## Results for crystals that contain indium: bulk modulus and estimated Vickers hardness

Below are 11 crystals that contain indium with their bulk modulus and estimated Vickers hardness. All values were calculated with MACE-MPA-0 using MACE.

```
crystal      structure  bulk modulus (GPa)  estimated Vickers hardness (GPa)
AlIn2P3           P3m1               77.47                               5.0
Ga2In3AsP4         R3m               66.17                               4.6
In2PN             P3m1               82.48                               4.4
Ga3InSbAs2P       Pmm2               57.85                               4.3
Ga3InAs4            Cm               55.55                               4.0
InAs          wurtzite               52.64                               3.4
Al2In2Sb3As       Cmm2               48.23                               3.2
In2SbP            P3m1               49.86                               3.0
In6As5N           P3m1               58.00                               2.9
In4B2Sb3As3         C2               52.89                               2.9
In3SbAs2         I-4m2               47.05                               2.8
```

In most cases, the crystals with a higher estimated Vickers hardness also show a higher bulk modulus. Not every pair fits. The estimated Vickers hardness of InAs is higher than that of In6As5N (3.4 GPa against 2.9 GPa), and still the bulk modulus of InAs is lower (52.64 GPa against 58.00 GPa). Among these, In2PN has the highest bulk modulus (82.48 GPa) and In3SbAs2 has the lowest bulk modulus (47.05 GPa). Keep in mind that these results say nothing about whether each crystal can be made. Some are known only from calculations.